Point defects in crystals that contain indium: maximum atomic spin moment and density of states near the Fermi level

Calculated values, PBEsol in the unnamed plane-wave code: maximum atomic spin moment and density of states near the Fermi level for 13 point defects in crystals that contain indium, one row per crystal.

```
crystal,crystal structure,defect,max. spin moment of an atom (μB),DOS within 0.4 eV of the Fermi level (states/eV per atom)
MnInO3,P6_3/mmc,"In-on-Mn antisite, cell of 30 atoms",3.03,0.134
CrIn2TeO8,Cmmm,"F-doped, cell of 24 atoms",2.23,0.203
In2FeS4,spinel,"Cl-doped, cell of 28 atoms",2.99,0.401
MnInCu4,P6_3mc,"In-on-Cu antisite (site 2 of 2), cell of 36 atoms",3.94,0.419
In2Pt,antifluorite,"Mn-doped, cell of 24 atoms",3.12,0.432
In,I4/mmm,"middle pair of V dopants, cell of 32 atoms",2.52,0.527
InNi,CsCl type,25% Co,0.92,0.576
InFe3O6,R3,"Fe vacancy (site 2 of 3), cell of 39 atoms",3.49,0.601
In2Ni6BiSb,Pmm2,8.33% Mn,2.48,0.652
InP,rock salt,12.5% Fe,1.31,0.667
In2CoAu2,P3m1,"middle pair of Cu dopants, cell of 30 atoms",1.03,0.776
In2Ni9Sb,P4/mmm,"In-on-Ni antisite (site 4 of 4), cell of 48 atoms",0.00,0.918
InNi3,Cu3Au type,"Sb-doped, cell of 32 atoms",0.20,1.128
```

Where the density of states near the Fermi level is higher, the maximum atomic spin moment is usually smaller. The rule is not strict. The Fe vacancy in InFe3O6 and F-doped CrIn2TeO8 do not fit the trend: density of states near the Fermi level 0.601 states/eV per atom against 0.203 states/eV per atom, yet maximum atomic spin moment 3.49 μB against 2.23 μB, so the maximum atomic spin moment of the Fe vacancy in InFe3O6 is larger.